## Maximum shift of a host atom and outward shift of the neighbours for a set of aluminium vacancies

For this part of the work we calculated the maximum shift of a host atom and outward shift of the neighbours of 12 aluminium vacancies, using CHGNet 0.3.0 as implemented in the chgnet package, and the results are collected in the table below.

| crystal | crystal structure | defect | max. shift of a host atom (Å) | mean outward shift of neighbours (Å) |
|---|---|---|---|---|
| AlIr | CsCl type | Al vacancy, cell of 31 atoms | 0.042 | 0.0 |
| Al | hcp | Al vacancy, cell of 71 atoms | 0.052 | 0.0 |
| Al4GaAsP4 | R3m | Al vacancy (site 3 of 4), cell of 69 atoms | 0.091 | 0.0 |
| ScAl3O6 | R3 | Al vacancy (site 2 of 3), cell of 39 atoms | 0.243 | 0.2 |
| NaAlSi2O6 | C2/c | Al vacancy, cell of 39 atoms | 0.270 | 0.1 |
| Al3As2P | P3m1 | Al vacancy (site 6 of 6), cell of 35 atoms | 0.314 | -0.2 |
| MnAl2O4 | spinel | Al vacancy, cell of 27 atoms | 0.335 | 0.3 |
| Al3InN4 | P-43m | Al vacancy, cell of 31 atoms | 0.356 | 0.3 |
| Al6As5P | Pm | Al vacancy (site 2 of 6), cell of 23 atoms | 0.410 | -0.2 |
| YAl3O6 | C2/m | Al vacancy (6-fold site), cell of 29 atoms | 0.416 | 0.2 |
| GaAlAs2 | P3m1 | Al vacancy (site 3 of 3), cell of 35 atoms | 0.564 | -0.4 |
| AlFe2BiO6 | R3 | Al vacancy, cell of 39 atoms | 0.952 | 0.3 |

The maximum shift of a host atom ranges from 0.042 Å for the Al vacancy in AlIr up to 0.952 Å for the Al vacancy in AlFe2BiO6. We see no clear relation between the outward shift of the neighbours and the maximum shift of a host atom in this table.